# Summary of defect formation energy, outward shift of the neighbours and maximum shift of a host atom across nitrogen vacancies in crystals that contain nitrogen

I've put the defect formation energy, outward shift of the neighbours and maximum shift of a host atom of 15 nitrogen vacancies in crystals that contain nitrogen into the table below. The figures come from PET-OMat-S calculations run in UPET.

| crystal | crystal structure | defect | defect formation energy (eV) | mean outward shift of neighbours (Å) | max. shift of a host atom (Å) |
|---|---|---|---|---|---|
| Si4GeSnN8 | Pm | N vacancy (site 2 of 8), cell of 27 atoms | 2.3 | 0.0 | 1.228 |
| Ga2B3N5 | Cm | N vacancy (site 2 of 5), cell of 29 atoms | 1.9 | 0.3 | 0.310 |
| YSc2InN4 | I-4m2 | N vacancy (next to 1 In, 3 Sc and 2 Y), cell of 31 atoms | 2.7 | 0.0 | 0.299 |
| AlGa6InN8 | P-42m | N vacancy (next to 3 Ga and 1 In), cell of 31 atoms | 2.0 | 0.0 | 0.289 |
| AlGaIn2N4 | Pm | N vacancy (site 3 of 4), cell of 31 atoms | 2.0 | 0.0 | 0.236 |
| Si5GeN8 | I-4 | N vacancy (next to 1 Ge and 2 Si), cell of 27 atoms | 3.6 | 0.0 | 0.215 |
| TaW2MoN4 | P3m1 | N vacancy (next to 3 Mo and 1 W), cell of 31 atoms | 1.4 | −0.2 | 0.209 |
| Si2GeN4 | Cc | N vacancy (site 1 of 4), cell of 27 atoms | 3.6 | 0.0 | 0.197 |
| TiMoN2 | C2/m | N vacancy (next to 2 Mo and 4 Ti), cell of 31 atoms | 2.8 | 0.1 | 0.145 |
| La3InN | Pm-3m | N vacancy, cell of 39 atoms | 3.8 | 0.1 | 0.125 |
| ZrHfTi2N4 | Pmmm | N vacancy (next to 2 Hf and 4 Ti), cell of 31 atoms | 2.9 | 0.1 | 0.108 |
| Hf2Ti2CN3 | R-3m | N vacancy (next to 6 Ti), cell of 31 atoms | 2.9 | 0.1 | 0.105 |
| Al6GaBN8 | P-42m | N vacancy (next to 3 Al and 1 Ga), cell of 31 atoms | 3.8 | 0.0 | 0.068 |
| Sc3AlN4 | R-3m | N vacancy (next to 6 Sc), cell of 31 atoms | 3.9 | 0.1 | 0.058 |
| Nb3CN2 | P-6m2 | N vacancy, cell of 23 atoms | 3.9 | 0.0 | 0.022 |

Broadly, the higher the defect formation energy, the smaller the maximum shift of a host atom, though the rule is not strict. The N vacancy in Si4GeSnN8 goes against this: its defect formation energy is higher than that of the N vacancy in TaW2MoN4 (2.3 eV against 1.4 eV), yet its maximum shift of a host atom is larger (1.228 Å against 0.209 Å). The same happens with the N vacancy in Si5GeN8 and the N vacancy in TiMoN2. The N vacancy in Si5GeN8 has the higher defect formation energy, at 3.6 eV compared with 2.8 eV, and yet its maximum shift of a host atom is larger, at 0.215 Å compared with 0.145 Å for the N vacancy in TiMoN2.

These are neutral defects, and the energies are for atoms swapped with the pure elements.